## Density of states near the Fermi level and work function of films with (110) faces

The table lists density of states near the Fermi level and work function for 6 films with (110) faces, all computed with PW91 in VASP. Geometries come from an earlier relaxation with PBE.

```
crystal,crystal structure,film,DOS within 0.2 eV of the Fermi level (states/eV per atom),work function (eV)
TiAlCu2(110),P4mm,10.3 Å,0.77,4.3
NbC(110),zinc blende,8.6 Å,0.40,4.0
AgSe(110),zinc blende,6.3 Å,1.40,5.8
CrAu4(110),I4/m,4.6 Å,0.55,5.1
AlNi(110),CsCl type,12.3 Å,0.49,4.8
LiInO(110),P4/mmm,8.6 Å,0.16,4.2
```

AgSe(110) has the largest work function (5.8 eV), NbC(110) the smallest (4.0 eV). A higher density of states near the Fermi level usually goes with a larger work function. An exception: TiAlCu2(110) has a higher density of states near the Fermi level than CrAu4(110) (0.77 states/eV per atom, 0.55 states/eV per atom), and still its work function is smaller (4.3 eV, 5.1 eV).